**Calculated formation energies of crystals of space group Imm2**

The table below holds the formation energies of 9 crystals of space group Imm2, obtained from PBEsol calculations performed in VASP. Unlike the other columns, the mean atomic mass comes directly from the formula, not from the calculations.

| crystal | mean atomic mass (u) | formation energy (eV/atom) |
|---|---|---|
| Si7Ge3 | 41.4 | 0.01 |
| Hf2Ti2TaN5 | 70.4 | −1.79 |
| Ga2SbAsP2 | 66.3 | −0.06 |
| SrCaSn2Se6 | 83.9 | −0.85 |
| CoPtRuSi6 | 58.2 | −0.50 |
| Zr3Hf2SiCN3 | 71.3 | −1.32 |
| Zn2SnSeS2 | 65.4 | −0.43 |
| LaSmPt2Rh2 | 147.5 | −0.86 |
| Ta2Nb2VN5 | 66.9 | −1.17 |

Crystals with a higher mean atomic mass tend to have a lower formation energy. LaSmPt2Rh2 departs from this trend: its mean atomic mass of 147.5 u exceeds the 70.4 u of Hf2Ti2TaN5, yet its formation energy of −0.86 eV/atom is higher than the −1.79 eV/atom of Hf2Ti2TaN5. The highest formation energy belongs to Si7Ge3 (0.01 eV/atom), the lowest to Hf2Ti2TaN5 (−1.79 eV/atom). Crystals that contain nitrogen, 3 in number, average −1.43 eV/atom in formation energy, while the rest average −0.45 eV/atom.